The table lists the density of states near the Fermi level and substitution energy of 12 point defects in crystals that contain titanium. All values were calculated with HSE06 in the unnamed plane-wave code.

```
crystal,crystal structure,defect,DOS within 0.4 eV of the Fermi level (states/eV per atom),substitution energy (eV)
TiN,rock salt,"Pd-doped, cell of 54 atoms",0.26,5.84
Ti,hcp,"Zn-doped, cell of 36 atoms",0.66,-0.15
TiSi2,Fddd,"Mg-doped, cell of 36 atoms",0.29,3.33
TiSe,NiAs type,"Te-doped, cell of 36 atoms",0.41,1.35
Ti2O,CdI2 type,"S-doped, cell of 27 atoms",0.27,3.94
Ti2SbP,P6_3/mmc,"Ge-doped, cell of 32 atoms",0.36,0.53
TiRu,CsCl type,"Fe-doped, cell of 32 atoms",0.16,2.13
Ti2In5,P4/mbm,"Zr-doped, cell of 28 atoms",0.49,-0.43
TiAg,P4/nmm,"Hf-doped, cell of 32 atoms",0.32,0.10
Ti5Se4,I4/m,"Te-doped, cell of 27 atoms",0.54,1.02
TiCr2,cubic Laves,"V-doped, cell of 24 atoms",0.38,0.25
Ti2CuSb3,P-4m2,"Ge-doped, cell of 24 atoms",0.45,0.62
```

The density of states near the Fermi level ranges from 0.16 states/eV per atom for Fe-doped TiRu to 0.66 states/eV per atom for Zn-doped Ti. The substitution energy and the density of states near the Fermi level tend to move in opposite directions. A higher substitution energy mostly goes with a lower density of states near the Fermi level. Compare Te-doped Ti5Se4 and Hf-doped TiAg. Te-doped Ti5Se4 has a higher substitution energy, 1.02 eV against 0.10 eV. Yet its density of states near the Fermi level is higher, 0.54 states/eV per atom against 0.32 states/eV per atom. A further exception is Te-doped TiSe compared with Ge-doped Ti2SbP. The substitution energy of Te-doped TiSe is higher, 1.35 eV compared with 0.53 eV. Yet its density of states near the Fermi level, 0.41 states/eV per atom, is higher than the 0.36 states/eV per atom of Ge-doped Ti2SbP.